**Computed minimum direct gaps of crystals of space group I4_1/amd**

The table below lists the minimum direct gaps of 10 crystals of space group I4_1/amd, calculated with HSE06 in VASP. Before these calculations, all structures were relaxed with r2SCAN. The mean atomic mass was not a result of the calculations. It followed from the chemical formula.

| crystal | mean atomic mass (u) | minimum direct gap (eV) |
|---|---|---|
| YPO4 | 30.65 | 8.0 |
| HfSiO4 | 45.10 | 7.6 |
| ScPO4 | 23.32 | 7.0 |
| HfO2 | 70.16 | 6.3 |
| SrCu2O2 | 49.34 | 3.2 |
| BaAg2O2 | 77.01 | 3.1 |
| ScInN2 | 46.95 | 2.8 |
| Cu2PbO2 | 73.26 | 2.0 |
| LuVS4 | 59.03 | 1.5 |
| ZrSe2 | 83.06 | 0.9 |

The upper end of the minimum direct gap range was 8.0 eV, for YPO4. The lower end was 0.9 eV, for ZrSe2. In most cases, the crystals with the higher mean atomic mass showed the smaller minimum direct gap. The trend did not hold for HfO2 compared with ScInN2. Although HfO2 had the higher mean atomic mass (70.16 u versus 46.95 u), its minimum direct gap (6.3 eV) was larger than that of ScInN2 (2.8 eV). Another departure from the tendency was recorded for BaAg2O2 against LuVS4. Although BaAg2O2 had the higher mean atomic mass of the two (77.01 u versus 59.03 u), its minimum direct gap was larger than that of LuVS4 (3.1 eV versus 1.5 eV). The 7 crystals that contain oxygen had a mean minimum direct gap of 5.3 eV, the others one of 1.7 eV.